Computed effective hole mass, Poisson's ratio and bulk modulus, crystals with the half-Heusler structure

For 7 crystals with the half-Heusler structure, the table shows effective hole mass, Poisson's ratio and bulk modulus. These are results of vdW-DF-cx calculations run in SIESTA.

| crystal | hole mass (mₑ) | Poisson's ratio | bulk modulus (GPa) |
|---|---|---|---|
| ScPdAs | 0.19 | 0.34 | 110 |
| HfNiGe | 0.54 | 0.27 | 143 |
| HfNiSi | 0.72 | 0.26 | 165 |
| SrMgGe | 1.84 | 0.28 | 36 |
| ScPdP | 0.23 | 0.35 | 129 |
| HfPtSi | 0.45 | 0.33 | 182 |
| CaMgGe | 1.02 | 0.22 | 42 |

Broadly, as the effective hole mass rises here, the Poisson's ratio falls. Not every pair follows the tendency. SrMgGe has a larger effective hole mass than HfNiSi (1.84 mₑ and 0.72 mₑ), but its Poisson's ratio is higher (0.28 and 0.26). Mean Poisson's ratio: 0.26 for the 3 crystals that contain germanium, 0.32 for the rest.